Work function and density of states near the Fermi level for a set of films that contain yttrium

Listed here are 6 films that contain yttrium together with their work function and density of states near the Fermi level, each obtained from a PW91 calculation in SIESTA. The calculations start from structures that had been relaxed beforehand with PBEsol.

```
crystal       crystal structure                     film  work function (eV)  DOS within 0.2 eV of the Fermi level (states/eV per atom)
YZrPt2(010)                Amm2                    3.5 Å                2.22                                                      0.695
YNi(001)                      –  11 Å, Ni at the surface                2.48                                                      0.633
Y4CrNi3(001)                  –  11 Å, Cr at the surface                2.65                                                      0.889
YCu(110)              CsCl type                    9.7 Å                2.66                                                      0.833
Y4Ni3Si(001)                  –  11 Å, Si at the surface                2.92                                                      0.840
Y4AlNi3(001)                  –  11 Å, Al at the surface                3.10                                                      0.993
```

As a rule, though with some exceptions, the crystals with the higher densities of states near the Fermi level also have the larger work functions. YZrPt2(010) goes against this trend. Its density of states near the Fermi level is higher than that of YNi(001), 0.695 states/eV per atom against 0.633 states/eV per atom. Yet its work function is smaller, 2.22 eV against 2.48 eV. Among these crystals, Y4AlNi3(001) has the highest density of states near the Fermi level, at 0.993 states/eV per atom, and YNi(001) the lowest, at 0.633 states/eV per atom.